**Calculated Fermi velocity and density of states near the Fermi level of crystals of three elements**

This memo covers 12 crystals of three elements. Their Fermi velocity and density of states near the Fermi level were calculated with GPAW 26.7.0 using WC, and the results are tabulated below. Before these calculations, all structures had been relaxed using PBE. Mean atomic masses are taken from the formulae rather than from the calculations.

<table>
<tr><th>crystal</th><th>structure</th><th>mean atomic mass (u)</th><th>mean Fermi velocity (×10⁵ m/s)</th><th>DOS within 0.2 eV of the Fermi level (states/eV per atom)</th></tr>
<tr><td>KTiS2</td><td>R-3m</td><td>37.77</td><td>2.05</td><td>0.499</td></tr>
<tr><td>Fe2TeSe</td><td>P-6m2</td><td>79.57</td><td>2.61</td><td>1.127</td></tr>
<tr><td>NaTiS2</td><td>R-3m</td><td>33.74</td><td>2.75</td><td>0.593</td></tr>
<tr><td>MgCuO2</td><td>P-6m2</td><td>29.96</td><td>2.90</td><td>0.462</td></tr>
<tr><td>ZrTaC2</td><td>Pmm2</td><td>74.05</td><td>3.13</td><td>0.682</td></tr>
<tr><td>NiIrSi</td><td>half-Heusler</td><td>93.00</td><td>3.38</td><td>0.879</td></tr>
<tr><td>Al2CoRh</td><td>P4/mmm</td><td>53.95</td><td>3.57</td><td>0.354</td></tr>
<tr><td>Hg2SeS</td><td>R-3m</td><td>128.05</td><td>5.40</td><td>0.475</td></tr>
<tr><td>TiWN2</td><td>P4/mmm</td><td>64.93</td><td>6.33</td><td>0.556</td></tr>
<tr><td>In2TeS</td><td>R-3m</td><td>97.32</td><td>6.85</td><td>0.514</td></tr>
<tr><td>ZnGeTe2</td><td>R-3m</td><td>98.30</td><td>7.00</td><td>0.311</td></tr>
<tr><td>CuAuGe2</td><td>P-3m1</td><td>101.44</td><td>10.07</td><td>0.351</td></tr>
</table>

- The highest Fermi velocity belongs to CuAuGe2 (10.07 ×10⁵ m/s) and the lowest to KTiS2 (2.05 ×10⁵ m/s).
- A higher Fermi velocity tends to go with a higher mean atomic mass, although not in every case.
- This does not hold for every pair. Al2CoRh has the higher Fermi velocity (3.57 ×10⁵ m/s against 2.61 ×10⁵ m/s for Fe2TeSe), yet its mean atomic mass is lower: 53.95 u against 79.57 u.